# Calculated formation energy and mean nearest-neighbour distance for crystals that contain zinc

The table lists formation energy and mean nearest-neighbour distance for 13 crystals that contain zinc, calculated with MACE-MPA-0 in MACE. Mean atomic masses are obtained from the formulas, not from the calculations. The calculations leave open whether every crystal here can be made. Several may exist only on paper.

| crystal | formation energy (eV/atom) | mean atomic mass (u) | mean nearest-neighbour distance (Å) |
|---|---|---|---|
| MgZn2CdO4 (Amm2) | -1.72 | 41 | 2.02 |
| MgZnTe2 (Pmn2_1) | -0.69 | 86 | 2.73 |
| Mg3Zn2SnO6 (Cm) | -2.05 | 35 | 2.01 |
| Zn2CuO3 (Cm) | -1.20 | 40 | 1.99 |
| Zn4AsPH2O10 (P1) | -1.69 | 29 | 1.57 |
| ZnCS3 (R-3c) | 0.02 | 35 | 1.87 |
| MgZnO2 (C2/c) | -2.14 | 30 | 2.14 |
| Zn3CdTe2Se2 (P-4m2) | -0.57 | 90 | 2.60 |
| ZnCoRuGe (F-43m) | -0.15 | 75 | 2.56 |
| ZnCu3 (Pmmm) | -0.05 | 64 | 2.58 |
| Zn2GeSnO6 (R3) | -1.65 | 42 | 1.97 |
| ZnBe3O4 (Pm) | -2.45 | 20 | 1.69 |
| ZnAlAsSe (R3m) | -0.60 | 62 | 2.45 |

On the whole, mean atomic mass follows mean nearest-neighbour distance. Entries with a larger mean nearest-neighbour distance mostly show a higher mean atomic mass. MgZnO2 and Zn2GeSnO6 deviate from this tendency. MgZnO2 has the larger mean nearest-neighbour distance of the two (2.14 Å against 1.97 Å), yet its mean atomic mass is lower than that of Zn2GeSnO6 (30 u against 42 u). The largest mean nearest-neighbour distance in the table belongs to MgZnTe2 (2.73 Å), the smallest to Zn4AsPH2O10 (1.57 Å).